# Calculated mean nearest-neighbour distance and net spin moment per atom of crystals that contain germanium

The table below collects the mean nearest-neighbour distance and net spin moment per atom of 7 crystals that contain germanium, all of which were calculated with PBE in VASP.

```json
[
  {"crystal": "CrGeTe2", "structure": "Pnnm", "mean nearest-neighbour distance (Å)": 2.879, "net moment per atom (μB)": 1.000},
  {"crystal": "LaMn2Ge2", "structure": "I4/mmm", "mean nearest-neighbour distance (Å)": 2.598, "net moment per atom (μB)": 0.820},
  {"crystal": "LiFe6Ge3Sn", "structure": "R3m", "mean nearest-neighbour distance (Å)": 2.482, "net moment per atom (μB)": 1.072},
  {"crystal": "CoIrSiGe", "structure": "Pmm2", "mean nearest-neighbour distance (Å)": 2.403, "net moment per atom (μB)": 0.157},
  {"crystal": "Fe4Si3Ge", "structure": "R3", "mean nearest-neighbour distance (Å)": 2.304, "net moment per atom (μB)": 0.466},
  {"crystal": "BaCu2GeO4", "structure": "P-3m1", "mean nearest-neighbour distance (Å)": 1.939, "net moment per atom (μB)": 0.071},
  {"crystal": "GeFe2O4", "structure": "spinel", "mean nearest-neighbour distance (Å)": 1.896, "net moment per atom (μB)": 1.143}
]
```

The largest mean nearest-neighbour distance in the table is found for CrGeTe2, namely 2.879 Å, and the smallest for GeFe2O4, namely 1.896 Å. No clear relation between the net spin moment per atom and the mean nearest-neighbour distance emerges from these results.